For 15 crystals that contain strontium, we calculate the density, Young's modulus and volume per atom with rigid-ion Morse, running the calculations in LAMMPS, and collect the results in the table below.

| crystal | structure | density (g/cm³) | Young's modulus (GPa) | volume per atom (Å³) |
|---|---|---|---|---|
| SrCa3Al6O13 | R3m | 2.8 | 68.6 | 15.0 |
| BaSr4O5 | Immm | 5.3 | 97.1 | 17.8 |
| Ba2SrCaSn4O12 | I4/mmm | 6.5 | 177.4 | 13.6 |
| Ba2SrCaTi4O12 | I4/mmm | 5.3 | 225.5 | 12.3 |
| BaSrZrTiO6 | F-43m | 5.7 | 231.2 | 13.4 |
| BaSrTiSnO6 | P4/mmm | 6.2 | 233.0 | 13.1 |
| Sr2TiSnO6 | Fm-3m | 5.7 | 234.3 | 12.7 |
| SrCaSn2O6 | Fm-3m | 5.8 | 234.3 | 13.2 |
| Ba2SrZrSn2O9 | P3m1 | 6.5 | 236.3 | 14.1 |
| Sr3ZrSn2O9 | Cmmm | 5.9 | 238.8 | 13.8 |
| BaSrZrSnO6 | Pmm2 | 6.2 | 242.6 | 14.2 |
| BaSr2Zr2SnO9 | Cmmm | 5.9 | 246.1 | 14.2 |
| SrZrO3 | P4/mbm | 5.3 | 246.8 | 14.1 |
| SrZrO3 | cubic perovskite | 5.2 | 255.5 | 14.4 |
| Sr2TiGeO6 | Fm-3m | 5.6 | 260.1 | 11.6 |

The Young's moduli scatter without a clear trend when we order the crystals by volume per atom. No crystal here has a Young's modulus above that of Sr2TiGeO6, 260.1 GPa, and none falls below that of SrCa3Al6O13, 68.6 GPa. Split the table in two: 4 crystals contain calcium and average a Young's modulus of 176.4 GPa, and the remaining ones average 229.3 GPa.